**Calculated estimated Vickers hardnesses of crystals that contain phosphorus**

For 8 crystals that contain phosphorus, the estimated Vickers hardnesses below were calculated with GFN1-xTB in tblite. The mean atomic mass is not a calculated result. It follows from the formula.

| crystal | estimated Vickers hardness (GPa) | mean atomic mass (u) |
|---|---|---|
| Al3Ga2InAs4P2 (P1) | 3.64 | 58.1 |
| AlGaIn3P5 (Cm) | 4.69 | 59.6 |
| Al3As2P (Cm) | 4.79 | 43.6 |
| Al4Ga3As3P4 (R3m) | 5.24 | 47.6 |
| Ga3InAsP3 (P3m1) | 5.24 | 61.5 |
| GaAlP2 (Pmn2_1) | 5.49 | 39.7 |
| B4AsP3 (Amm2) | 20.15 | 26.4 |
| B4PN3 (Cm) | 35.35 | 14.5 |

- As a tendency, the estimated Vickers hardness is lower where the mean atomic mass is higher.
- Ga3InAsP3 breaks this tendency: its mean atomic mass is higher than that of Al3Ga2InAs4P2 (61.5 u against 58.1 u), yet its estimated Vickers hardness is higher (5.24 GPa against 3.64 GPa).
- Split the table: 5 crystals contain aluminium, with a mean estimated Vickers hardness of 4.77 GPa. The others average 20.25 GPa.